# Computed mean nearest-neighbour distance, density and Fermi velocity for a set of crystals that contain bismuth

The following table gives 6 crystals that contain bismuth together with their mean nearest-neighbour distance, density and Fermi velocity, as obtained from PBEsol calculations run in VASP. The mean atomic mass in the table is not a calculated result. It follows directly from the chemical formula.

```
crystal      structure  mean nearest-neighbour distance (Å)  mean atomic mass (u)  density (g/cm³)  mean Fermi velocity (×10⁵ m/s)
CuAgPdBi          P3m1                                2.695                   122             11.0                             7.6
InBiS2           P-6m2                                2.706                    97              5.8                             4.0
GaBi            P4/nmm                                2.952                   139              9.0                             6.1
BiSb         rock salt                                3.148                   165              8.8                             7.0
In2Bi     antifluorite                                3.190                   146              7.3                             5.7
PbBi              R-3m                                3.204                   208             10.5                            13.3
```

The mean nearest-neighbour distance is largest for PbBi (3.204 Å) and smallest for CuAgPdBi (2.695 Å). A larger mean nearest-neighbour distance and a higher mean atomic mass tend to go together in these crystals, even if not every crystal fits the pattern. Not every pair follows this pattern. Compare InBiS2 and CuAgPdBi: InBiS2 has the larger mean nearest-neighbour distance, 2.706 Å to 2.695 Å, and still its mean atomic mass, 97 u, is lower than the 122 u of CuAgPdBi. Compare In2Bi and PbBi. Their mean nearest-neighbour distance is very similar, 3.190 Å against 3.204 Å, while the mean atomic mass is 146 u for In2Bi and 208 u for PbBi.